Computed formation energy, density and volume per atom for crystals of three elements

The table collects the calculated formation energy, density and volume per atom of 13 crystals of three elements, obtained with SevenNet-l3i5 as implemented in SevenNet. The mean atomic mass listed in the table is obtained from the formula alone, not from the calculations.

| crystal | structure | formation energy (eV/atom) | density (g/cm³) | mean atomic mass (u) | volume per atom (Å³) |
|---|---|---|---|---|---|
| Si4SnC5 | I-4 | -0.02 | 4.2 | 29.11 | 11.47 |
| LaRu3Si2 | P6/mmm | -0.67 | 8.1 | 83.05 | 16.95 |
| Sc2SnO5 | Pnma | -2.66 | 3.9 | 36.08 | 15.46 |
| NaNbO3 | R3c | -2.42 | 4.3 | 32.78 | 12.59 |
| CoPt3Si4 | Pm | -0.64 | 10.9 | 94.56 | 14.40 |
| Pd3Rh5W | Imm2 | -0.07 | 12.7 | 113.07 | 14.82 |
| TiTaAl2 | Amm2 | -0.34 | 7.1 | 70.70 | 16.59 |
| La4B2N5 | C2/m | -1.39 | 6.5 | 58.84 | 15.03 |
| CoNiPt2 | P2/m | -0.04 | 15.5 | 126.95 | 13.56 |
| VCd2Ge | P4/mmm | 0.23 | 7.8 | 87.10 | 18.47 |
| Nb3V3As2 | R32 | -0.34 | 7.8 | 72.67 | 15.43 |
| Sc2Si2O7 | C2/m | -3.16 | 3.3 | 23.46 | 11.83 |
| MnNiP | P-62m | -0.59 | 7.0 | 48.20 | 11.40 |

In most cases, the mean atomic mass is higher where the density is higher. One deviation is seen for Si4SnC5 compared with Sc2SnO5: the density is higher for Si4SnC5 (4.2 g/cm³) than for Sc2SnO5 (3.9 g/cm³), whereas the mean atomic mass of Si4SnC5 (29.11 u) is lower than that of Sc2SnO5 (36.08 u). Despite heavier atoms, Sc2SnO5 is the less dense of the two. The reason is the volume per atom, which is 15.46 Å³ for Sc2SnO5 and only 11.47 Å³ for Si4SnC5. Values of the density range from 3.3 g/cm³ for Sc2Si2O7 to 15.5 g/cm³ for CoNiPt2.